Each row of the table is one of 15 films that contain magnesium. The columns give surface energy, density of states near the Fermi level and work function, calculated with PBEsol and the program VASP.

| crystal | crystal structure | film | surface energy (J/m²) | DOS within 0.2 eV of the Fermi level (states/eV per atom) | work function (eV) |
|---|---|---|---|---|---|
| MgSiAs2(11-20) | P3m1 | 6.0 Å | 0.42 | 0.86 | 5.13 |
| MgPd3(111) | Cu3Au type | 4.5 Å | 1.52 | 0.97 | 4.76 |
| MgNb2O5(001) | Cmcm | 14.7 Å | 0.71 | 0.28 | 4.36 |
| MgMnMo2N4(11-20) | P-3m1 | 7.1 Å | 2.92 | 0.48 | 4.10 |
| MgSb2(010) | P2_1/m | 6.1 Å | 0.51 | 0.35 | 4.06 |
| MgPb(001) | Pmma | 5.3 Å | 0.48 | 0.52 | 4.05 |
| MgIn2(010) | C2/m | 8.7 Å | 0.67 | 0.52 | 3.99 |
| Mg3RuC4(100) | Immm | 6.8 Å | 1.32 | 0.40 | 3.63 |
| LaMg3(110) | Fm-3m | 10.5 Å | 0.92 | 0.73 | 3.58 |
| YMgRu(010) | Cmcm | 4.5 Å | 1.45 | 1.19 | 3.46 |
| YMg2(10-10) | P6_3/mmc | 5.2 Å | 0.95 | 1.33 | 3.38 |
| Mg3Au(0001) | P6_3/mmc | 8.5 Å | 0.94 | 0.35 | 3.32 |
| BaMgSi(100) | P4/nmm | 11.5 Å | 0.88 | 0.33 | 3.00 |
| Li5Mg(10-10) | P-62m | 4.6 Å | 0.52 | 0.58 | 2.96 |
| BaMg2(10-10) | P6_3/mmc | 11.4 Å | 0.52 | 0.97 | 2.47 |

Now we compare the density of states near the Fermi level with the surface energy. In this table, no clear relation between them can be seen. Look at the column for the density of states near the Fermi level. Its largest entry, 1.33 states/eV per atom, is that of YMg2(10-10). Its smallest entry, 0.28 states/eV per atom, is that of MgNb2O5(001).